The following table gives the lattice parameter c and band gap of 13 crystals with the wurtzite structure. The values are results of r2SCAN+rVV10 calculations carried out in VASP. The mean atomic mass is fixed by the composition and is not an outcome of the calculations.

```
crystal  c (Å)  mean atomic mass (u)  band gap (eV)
YCl      9.324                  62.2            0.0
TaP      7.604                 106.0            0.0
MgTe     7.426                  76.0            3.1
AlSb     7.168                  74.4            1.4
PtSi     6.864                 111.6            0.0
HS       6.860                  16.5            0.0
WN       6.441                  98.9            0.0
BAs      5.571                  42.9            1.3
GaN      5.180                  41.9            2.3
SiC      5.042                  20.0            2.6
AlN      4.970                  20.5            4.9
BeO      4.368                  12.5            8.5
BN       4.209                  12.4            5.7
```

Sorting the table by lattice parameter c shows the mean atomic mass increasing for the most part. A departure from this is found for YCl and PtSi. Although the lattice parameter c of YCl is larger (9.324 Å versus 6.864 Å), its mean atomic mass is lower (62.2 u versus 111.6 u). A mean lattice parameter c of 5.200 Å is found for the 4 crystals that contain nitrogen, and of 6.692 Å for the rest.